The following table gives calculated values for the surface energy and mean nearest-neighbour distance of 7 films that contain lithium. The calculations were carried out in MACE 0.3.16 with MACE-MPA-0.

```json
[
  {"crystal": "LiPbIO(010)", "crystal structure": "C2/m", "film": "10.1 Å", "surface energy (J/m²)": 0.20, "mean nearest-neighbour distance (Å)": 2.17},
  {"crystal": "LiCl(10-10)", "crystal structure": "wurtzite", "film": "13.6 Å", "surface energy (J/m²)": 0.20, "mean nearest-neighbour distance (Å)": 2.35},
  {"crystal": "CaLi2SiO4(100)", "crystal structure": "I-42m", "film": "12.6 Å", "surface energy (J/m²)": 1.04, "mean nearest-neighbour distance (Å)": 1.82},
  {"crystal": "LiInO(110)", "crystal structure": "P4/mmm", "film": "10.7 Å", "surface energy (J/m²)": 0.57, "mean nearest-neighbour distance (Å)": 2.10},
  {"crystal": "Li2NbSbO6(11-20)", "crystal structure": "R-3", "film": "7.8 Å", "surface energy (J/m²)": 1.05, "mean nearest-neighbour distance (Å)": 1.93},
  {"crystal": "LiGaO2(100)", "crystal structure": "Pna2_1", "film": "8.1 Å", "surface energy (J/m²)": 1.20, "mean nearest-neighbour distance (Å)": 1.83},
  {"crystal": "LiBiO3(11-20)", "crystal structure": "R-3c", "film": "10.9 Å", "surface energy (J/m²)": 0.82, "mean nearest-neighbour distance (Å)": 1.98}
]
```

Of the crystals in the table, LiCl(10-10) has the largest mean nearest-neighbour distance, 2.35 Å, and CaLi2SiO4(100) has the smallest, 1.82 Å. The table suggests an inverse connection between mean nearest-neighbour distance and surface energy. Crystals with a larger mean nearest-neighbour distance usually show a lower surface energy. The trend does not hold for Li2NbSbO6(11-20) and CaLi2SiO4(100). Although the mean nearest-neighbour distance of Li2NbSbO6(11-20) is larger (1.93 Å compared with 1.82 Å), its surface energy of 1.05 J/m² is higher than the 1.04 J/m² of CaLi2SiO4(100).